For 13 crystals that contain zirconium, the table reports the band gaps, computed at the PBE+U level in Quantum ESPRESSO. The geometries used here were obtained from an earlier relaxation with PBEsol. Unlike the other columns, the mean atomic mass is obtained from the formula alone.

```
crystal     structure  mean atomic mass (u)  band gap (eV)
ZrHf2GeO8        Pmm2                    54          1.204
ZrTiPb2O6        Pmm2                    65          2.460
Zr2GeO6            C2                    39          4.207
SrCaZrTiO6       Pmm2                    36          3.099
SrZrTiPbO6       Pmm2                    53          2.675
BaSrZrTiO6       Pmm2                    46          2.756
Sr2ZrTiO6      P4/mbm                    41          2.471
ZrHfPb2O6        P4mm                    78          2.258
ZrTiPb2O6        P4mm                    65          2.509
ZrTiGe2O6        Pmm2                    38          1.559
ZrHf2TiO8        Pmm2                    52          2.669
ZrTiSi2O8       P-4m2                    27          4.246
ZrSiO4          F-43m                    31          4.920
```

Within the table, the band gap is largest for ZrSiO4, at 4.920 eV, and smallest for ZrHf2GeO8, at 1.204 eV. Across the table, the band gap mostly falls as the mean atomic mass rises, though not in every case. One case that departs from this is SrZrTiPbO6, whose mean atomic mass of 53 u exceeds the 38 u of ZrTiGe2O6, while its band gap of 2.675 eV is larger than the 1.559 eV of ZrTiGe2O6. Of the crystals listed, 3 contain hafnium. Their mean band gap is 2.044 eV, against 3.090 eV for the remainder.